The table gives the densities of states near the Fermi level calculated for 9 crystals of space group R-3m that contain molybdenum. The calculations were performed with SIESTA at the LDA level. The structures used here were obtained from a preceding relaxation with PBEsol. The mean atomic mass is included for reference and is derived from the chemical formula rather than from the calculations.

| crystal | mean atomic mass (u) | DOS within 0.2 eV of the Fermi level (states/eV per atom) |
|---|---|---|
| Nb2WMo2 | 112.31 | 0.53 |
| Ru4Mo3 | 98.88 | 1.20 |
| CrMoN2 | 43.99 | 0.71 |
| VMoN2 | 43.73 | 0.80 |
| TiMoN2 | 42.96 | 0.54 |
| MoB2 | 39.19 | 0.31 |
| AlMoN2 | 37.74 | 0.29 |
| NaMoO2 | 37.73 | 0.26 |
| LiMoO2 | 33.72 | 0.25 |

The density of states near the Fermi level ranges from 0.25 states/eV per atom for LiMoO2 to 1.20 states/eV per atom for Ru4Mo3. Crystals with a higher density of states near the Fermi level tend to have a higher mean atomic mass as well. This tendency does not hold for VMoN2 and Nb2WMo2. Although VMoN2 has the higher density of states near the Fermi level of the two (0.80 states/eV per atom against 0.53 states/eV per atom), its mean atomic mass, 43.73 u, is lower than that of Nb2WMo2, 112.31 u. Nearly the same density of states near the Fermi level is calculated for Nb2WMo2 (0.53 states/eV per atom) and TiMoN2 (0.54 states/eV per atom), while the values of the mean atomic mass, 112.31 u and 42.96 u, are clearly different.